# Table of calculated elastic constant C11 and density of states at the Fermi level: crystals of two elements

Using the unnamed code with PBEsol, we calculated the elastic constant C11 and density of states at the Fermi level of 7 crystals of two elements. The table summarizes the values.

<table>
<tr><th>crystal</th><th>structure</th><th>C11 (GPa)</th><th>DOS at the Fermi level (states/eV per atom)</th></tr>
<tr><td>ScAs</td><td>rock salt</td><td>215</td><td>0.13</td></tr>
<tr><td>Zr3C</td><td>R-3c</td><td>217</td><td>0.88</td></tr>
<tr><td>CoSi2</td><td>fluorite</td><td>262</td><td>0.34</td></tr>
<tr><td>Ni3Pt</td><td>Cu3Au type</td><td>318</td><td>1.72</td></tr>
<tr><td>FeNi</td><td>P4/mmm</td><td>390</td><td>0.63</td></tr>
<tr><td>VB</td><td>rock salt</td><td>591</td><td>0.27</td></tr>
<tr><td>HfN</td><td>rock salt</td><td>638</td><td>0.30</td></tr>
</table>

No consistent pattern links the density of states at the Fermi level to the elastic constant C11 here. At the upper end of the elastic constant C11 values is HfN, with 638 GPa. At the lower end is ScAs, with 215 GPa.